## Computed distance to the site's neighbours, change in volume per atom and substitution energy for a set of arsenic-doped crystals

We calculated the distance to the site's neighbours, change in volume per atom and substitution energy of 10 arsenic-doped crystals with PET-MAD-S 1.6+D3(BJ), using UPET, and collect the results in the table below.

```
crystal,crystal structure,defect,mean distance to neighbours (Å),change in volume (%),substitution energy (eV)
W2TeS3,P3m1,"As-doped, cell of 24 atoms",2.55,0.364,1.55
VAg3Te4,P-43m,"As-doped, cell of 32 atoms",2.48,-1.647,0.68
WMoS4,R3m,"As-doped, +1% biaxial strain in the (0001) plane, cell of 24 atoms",2.55,0.320,1.71
MoSeS,P-6m2,"As-doped, cell of 36 atoms",2.54,-0.080,0.99
WS2,P6_3/mmc,"As-doped, +3% biaxial strain in the (0001) plane, cell of 24 atoms",2.55,0.471,1.67
W2SeS3,P3m1,"As-doped, cell of 24 atoms",2.55,0.777,1.63
SbI3,R-3,"As-doped, cell of 32 atoms",2.89,-1.199,0.72
Sb2Te2Se,P-1,"As-doped, cell of 30 atoms",2.93,-1.282,0.85
Zr2Sn2Se5S3,Cm,"As-doped, cell of 24 atoms",2.68,0.196,1.84
BiSb3Te6,R3m,"As-doped, cell of 30 atoms",2.75,-1.820,0.60
```

A higher substitution energy is, for most of the crystals, accompanied by a larger change in volume per atom. For As-doped Zr2Sn2Se5S3 and As-doped W2SeS3 the trend is reversed: As-doped Zr2Sn2Se5S3 has the higher substitution energy of the two (1.84 eV against 1.63 eV), while its change in volume per atom is smaller (0.196 % against 0.777 %). The 6 crystals that contain sulfur have a mean substitution energy of 1.56 eV, compared with 0.71 eV for the remaining crystals. Of all entries, the substitution energy is highest for As-doped Zr2Sn2Se5S3, at 1.84 eV, and lowest for As-doped BiSb3Te6, at 0.60 eV.